**Calculated surface energy, band gap, ionisation energy and mean nearest-neighbour distance of films with (010) faces**

For 9 films with (010) faces, the surface energy, band gap, ionisation energy and mean nearest-neighbour distance are given in the following table. The values were obtained from calculations with r2SCAN in VASP.

| crystal | crystal structure | film | surface energy (J/m²) | band gap (eV) | ionisation energy (eV) | mean nearest-neighbour distance (Å) |
|---|---|---|---|---|---|---|
| In3AsPN(010) | Cm | 8.1 Å | 0.65 | 1.082 | 5.321 | 2.2754 |
| BiSI(010) | Pnma | 6.3 Å | 0.39 | 1.776 | 5.799 | 2.7032 |
| ZnCdSe2(010) | Pmc2_1 | 21.6 Å | 0.36 | 1.586 | 5.839 | 2.5013 |
| In3SbAsP(010) | Cm | 6.5 Å | 0.58 | 0.683 | 5.101 | 2.6120 |
| YScN2(010) | C2/m | 9.9 Å | 2.36 | 1.033 | 3.230 | 2.1630 |
| OsP2(010) | Pnnm | 17.7 Å | 2.00 | 0.785 | 5.652 | 2.2591 |
| ZrHfO4(010) | Pc | 15.7 Å | 1.53 | 4.254 | 7.587 | 2.0203 |
| BiSeI(010) | Pnma | 6.3 Å | 0.37 | 1.646 | 5.763 | 2.7827 |
| TiO2(010) | Pbca | 9.2 Å | 1.16 | 2.985 | 8.246 | 1.8550 |

For ZrHfO4(010), the band gap is largest in the table, at 4.254 eV. For In3SbAsP(010), it is smallest, at 0.683 eV. In general, the ionisation energy tends to be higher where the band gap is larger. This is a tendency, not a strict rule. Not all crystals follow the trend, as In3AsPN(010) and OsP2(010) show. The band gap is larger for In3AsPN(010) (1.082 eV versus 0.785 eV), but the ionisation energy of In3AsPN(010), 5.321 eV, is lower than that of OsP2(010), 5.652 eV. For the 3 crystals that contain phosphorus, the band gap averages 0.850 eV. The remaining crystals average 2.213 eV.